For 12 crystals that contain aluminium, the table reports density and volume per atom as obtained from calculations with PBEsol. These calculations were carried out in Quantum ESPRESSO. Mean atomic masses are fixed by the composition. They do not depend on the calculations.

```
crystal	structure	density (g/cm³)	volume per atom (Å³)	mean atomic mass (u)
AlFe2Mo	Heusler	8.08	12.05	58.66
AlCo3C	Pm-3m	7.21	9.94	43.16
Ti3Al2Mo3	R32	6.56	15.37	60.68
Al3InAg2	Fmm2	6.21	18.34	68.58
AlIn6Sb7	R3m	5.50	33.83	112.02
AlIn3Sb4	I-42m	5.40	33.02	107.31
ZnAl2SnN4	Pm	5.12	11.92	36.76
Al3In2As3N2	R3m	4.82	19.41	56.34
Li2AlGaO4	C2/m	4.28	8.46	21.82
Sc2Al4GaBN8	I-4m2	3.73	10.85	24.40
AlSbP2F2	P2/m	3.68	18.71	41.45
Al8C3N4	R-3m	3.09	11.04	20.53
```

Across the table, the density is highest for AlFe2Mo and lowest for Al8C3N4. The two values are 8.08 g/cm³ and 3.09 g/cm³. In most cases, a higher mean atomic mass goes with a higher density. One exception concerns AlIn6Sb7 and AlFe2Mo. Of the two, AlIn6Sb7 has the higher mean atomic mass, at 112.02 u compared with 58.66 u. Its density of 5.50 g/cm³ is nevertheless lower than the 8.08 g/cm³ found for AlFe2Mo. The lower density of AlIn6Sb7 follows from the room its atoms occupy. Its volume per atom is 33.83 Å³, against 12.05 Å³ for AlFe2Mo. The heavier atoms of AlIn6Sb7 do not offset this. AlIn3Sb4 likewise breaks the pattern relative to AlCo3C. It has the higher mean atomic mass of the two, 107.31 u compared with 43.16 u. Its density is nonetheless lower, 5.40 g/cm³ compared with 7.21 g/cm³. Density equals mean atomic mass divided by volume per atom. For AlIn3Sb4 the volume per atom is 33.02 Å³, compared with 9.94 Å³ for AlCo3C. This larger volume outweighs the heavier atoms of AlIn3Sb4. AlIn3Sb4 is therefore the less dense crystal. The 4 crystals that contain nitrogen have a mean density of 4.19 g/cm³. The remaining crystals average 5.87 g/cm³. Calculations of this kind do not show whether all of these crystals can be made. Some of them exist only on paper.